**Calculated outward shift of the neighbours, maximum shift of a host atom and maximum gap near the Fermi level of point defects in crystals that contain bromine**

This table lists the outward shift of the neighbours, maximum shift of a host atom and maximum gap near the Fermi level of 10 point defects in crystals that contain bromine. All values were calculated with PBEsol in Quantum ESPRESSO.

| crystal | crystal structure | defect | mean outward shift of neighbours (Å) | max. shift of a host atom (Å) | max. gap near the Fermi level (eV) |
|---|---|---|---|---|---|
| Ti2BrN2F | – | Ti vacancy (4-fold site), sheet, cell of 23 atoms | 0.090 | 0.992 | 0.6 |
| AgBr | rock salt | Br vacancy, cell of 31 atoms | -0.841 | 0.841 | 1.1 |
| Pb2BrClF2 | P4mm | Pb-on-Br antisite, cell of 24 atoms | -0.002 | 0.599 | 1.7 |
| NaAgBrCl | R3m | Br-on-Ag antisite, cell of 28 atoms | 0.222 | 0.582 | 1.4 |
| KBr | CsCl type | K vacancy, cell of 31 atoms | 0.108 | 0.221 | 4.1 |
| Ba2CuBrO2 | R-3m | O vacancy, cell of 23 atoms | -0.176 | 0.176 | 1.1 |
| Na2BrCl | P4/mmm | Cl-on-Br antisite, cell of 32 atoms | -0.067 | 0.068 | 4.4 |
| K2BrCl | P4/mmm | Cl-on-Br antisite, cell of 32 atoms | -0.047 | 0.047 | 4.4 |
| Cs2BrCl | P4/mmm | Br vacancy, +1.2% biaxial strain in the (001) plane, cell of 31 atoms | 0.003 | 0.013 | 3.8 |
| RbBr | rock salt | Br vacancy, cell of 31 atoms | 0.011 | 0.011 | 3.6 |

- The maximum gap near the Fermi level and the maximum shift of a host atom mostly move in opposite directions: a larger maximum gap near the Fermi level usually comes with a smaller maximum shift of a host atom.
- The Cl-on-Br antisite in Na2BrCl and the Br vacancy in RbBr go against this tendency. The Cl-on-Br antisite in Na2BrCl has the larger maximum gap near the Fermi level of the two (4.4 eV against 3.6 eV), yet its maximum shift of a host atom (0.068 Å) is larger than that of the Br vacancy in RbBr (0.011 Å).
- The Pb-on-Br antisite in Pb2BrClF2 and the O vacancy in Ba2CuBrO2 also go against the tendency. The maximum gap near the Fermi level of the Pb-on-Br antisite in Pb2BrClF2 is 1.7 eV and that of the O vacancy in Ba2CuBrO2 is 1.1 eV, while their maximum shifts of a host atom are 0.599 Å and 0.176 Å, so the maximum shift of a host atom of the Pb-on-Br antisite in Pb2BrClF2 is larger.